### Calculated values of mean nearest-neighbour distance and formation energy: crystals that contain aluminium

The following values of mean nearest-neighbour distance and formation energy for 8 crystals that contain aluminium are calculated, not measured. The calculations used PBE as implemented in CP2K. The mean atomic mass column is derived from the formula, not from the calculations.

```
crystal            mean nearest-neighbour distance (Å)  mean atomic mass (u)  formation energy (eV/atom)
Al7CCl12 (R-3)                                   2.338                 31.31                       −0.91
V2AlC (P6_3/mmc)                                 2.196                 35.22                       −0.57
LuAlO3 (I4/mcm)                                  1.963                 49.99                       −3.19
ZnAlIn (P4mm)                                    2.725                 69.06                        0.15
GaAlSb2 (Ima2)                                   2.701                 85.06                       −0.18
AlIn3SbAs3 (Pmm2)                                2.613                 89.75                       −0.25
Y2MgAlIr2 (Pmma)                                 2.790                102.26                       −0.64
AlW3 (R-3m)                                      2.763                144.63                        0.18
```

There is a broad tendency for the mean nearest-neighbour distance and the mean atomic mass to rise together, with some exceptions. Al7CCl12 does not follow this pattern: its mean nearest-neighbour distance is larger than that of LuAlO3 (2.338 Å against 1.963 Å), yet its mean atomic mass is lower (31.31 u against 49.99 u). The largest mean nearest-neighbour distance here belongs to Y2MgAlIr2 (2.790 Å), and the smallest to LuAlO3 (1.963 Å).